### Computed Fermi velocities for crystals of four elements

The table below lists the Fermi velocities of 8 crystals of four elements, calculated with LAK in VASP. Before these calculations, all structures had been relaxed using PBE. The chemical formula fixes the mean atomic mass, so this quantity requires no calculation.

| crystal | structure | mean Fermi velocity (×10⁵ m/s) | mean atomic mass (u) |
|---|---|---|---|
| SnPbSbN | P3m1 | 11.163 | 115.42 |
| TiNbSiC | R3m | 4.464 | 45.22 |
| TiAlCoIr | P4mm | 3.952 | 81.50 |
| MnCdNiAg | P4mm | 4.756 | 83.48 |
| NbSiGeC | R3m | 5.021 | 51.41 |
| ZrPbSbN | P3m1 | 8.557 | 108.55 |
| SnPbBiAs | R3m | 7.480 | 152.45 |
| TaVSiC | R3m | 3.602 | 68.00 |

At 11.163 ×10⁵ m/s, SnPbSbN has the highest Fermi velocity in the table, and TaVSiC, at 3.602 ×10⁵ m/s, has the lowest. A higher Fermi velocity tends to go with a higher mean atomic mass, although the relation is not strict. Against this tendency, the mean atomic mass of TiNbSiC is lower than that of TaVSiC, 45.22 u as opposed to 68.00 u, even though TiNbSiC has the higher Fermi velocity of the two (4.464 ×10⁵ m/s as opposed to 3.602 ×10⁵ m/s). Similarly, NbSiGeC has a higher Fermi velocity than TiAlCoIr (5.021 ×10⁵ m/s and 3.952 ×10⁵ m/s, respectively), whereas its mean atomic mass is lower, at 51.41 u against 81.50 u for TiAlCoIr. A mean Fermi velocity of 9.067 ×10⁵ m/s is found for the 3 crystals that contain lead, against 4.359 ×10⁵ m/s for all others in the table.

Whether every one of these crystals can actually be made is not settled by such calculations. Some are known only on paper.